This table contains calculated Grüneisen parameter, Debye temperature and heat capacity at 300 K for 7 crystals of three elements. Method: PBEsol. Program: VASP 6.6.1.

```
crystal,structure,Grüneisen parameter at 300 K,elastic Debye temperature (K),isobaric heat capacity at 300 K (J/(K·mol of atoms))
Zr3InN4,Pm-3m,1.833,559.28,21
HfSnO4,I4_1md,0.663,492.52,19
Al3SbAs2,I-4m2,0.523,338.98,22
NbCu3S4,P-43m,0.853,311.49,23
HfPtSi,half-Heusler,1.568,306.92,23
Ca2MgPd2,Immm,1.438,279.63,25
In4SbP3,P-43m,0.620,255.62,23
```

A higher Debye temperature mostly goes with a lower heat capacity at 300 K in this set. The tendency does not hold in every case. Compare Zr3InN4 and HfSnO4: the former has the higher Debye temperature (559.28 K against 492.52 K), but its heat capacity at 300 K is higher (21 J/(K·mol of atoms) against 19 J/(K·mol of atoms)). The highest Debye temperature in the table belongs to Zr3InN4 (559.28 K), the lowest Debye temperature to In4SbP3 (255.62 K).